## Crystals of space group P3m1 that contain tellurium: lattice parameter a and density of states near the Fermi level

The table below lists the lattice parameter a and density of states near the Fermi level of 7 crystals of space group P3m1 that contain tellurium, calculated with rVV10 in the unnamed code. The mean atomic mass is derived from the formula alone and does not come from the calculations.

\begin{tabular}{lrrr}
\hline
crystal & a (Å) & mean atomic mass (u) & DOS within 0.2 eV of the Fermi level (states/eV per atom) \\
\hline
MoSnTe4 & 3.89 & 121 & 0.78 \\
ReMoTe3S & 3.48 & 116 & 0.66 \\
TiSnTe4 & 4.04 & 113 & 0.64 \\
NbWTeSe3 & 3.48 & 107 & 0.62 \\
HfWTe2S2 & 3.54 & 114 & 0.44 \\
ZrWTe2Se2 & 3.65 & 115 & 0.34 \\
Zr3Te2Se4 & 3.88 & 94 & 0.19 \\
\hline
\end{tabular}

Of the crystals in the table, MoSnTe4 has the highest density of states near the Fermi level (0.78 states/eV per atom) and Zr3Te2Se4 the lowest (0.19 states/eV per atom). Crystals with a higher mean atomic mass tend to have a higher density of states near the Fermi level as well. ZrWTe2Se2 and TiSnTe4 run against this tendency. ZrWTe2Se2 has the higher mean atomic mass of the two (115 u against 113 u), yet its density of states near the Fermi level is lower (0.34 states/eV per atom against 0.64 states/eV per atom).